# Crystals that contain titanium: net spin moment per atom, degree of spin polarisation near the Fermi level and density of states near the Fermi level

Using GPAW with LDA, we computed the net spin moment per atom, degree of spin polarisation near the Fermi level and density of states near the Fermi level of 8 crystals that contain titanium. The table summarizes the results. Before these calculations, the crystal structures were relaxed with PBE+D3(BJ). Unlike the other columns, the mean atomic mass follows directly from the formula.

```
crystal    structure  net moment per atom (μB)  mean atomic mass (u)  degree of spin polarisation (%)  DOS within 0.2 eV of the Fermi level (states/eV per atom)
TiPTe3           R-3                     0.107                 92.33                             15.6                                                       0.87
TiReTe2S2      P-6m2                     0.018                 92.23                              3.0                                                       0.85
TiPSe3           R-3                     0.086                 63.15                             10.6                                                       0.76
TiBr3            R-3                     0.250                 71.89                             99.0                                                       0.72
TiVTe2Se2         Pm                     0.145                 85.33                             30.6                                                       0.68
TiVTe4          P2/m                     0.166                101.53                             33.0                                                       0.68
TiCl3            R-3                     0.244                 38.55                             97.1                                                       0.67
TiPS3            R-3                     0.002                 35.00                              2.6                                                       0.60
```

Of all entries, TiBr3 has the largest net spin moment per atom, at 0.250 μB, and TiPS3 the smallest, at 0.002 μB. Without exception, the sequence by degree of spin polarisation near the Fermi level is the sequence by net spin moment per atom. Averaged over the 3 entries that contain phosphorus, the net spin moment per atom is 0.065 μB. For the rest it is 0.165 μB.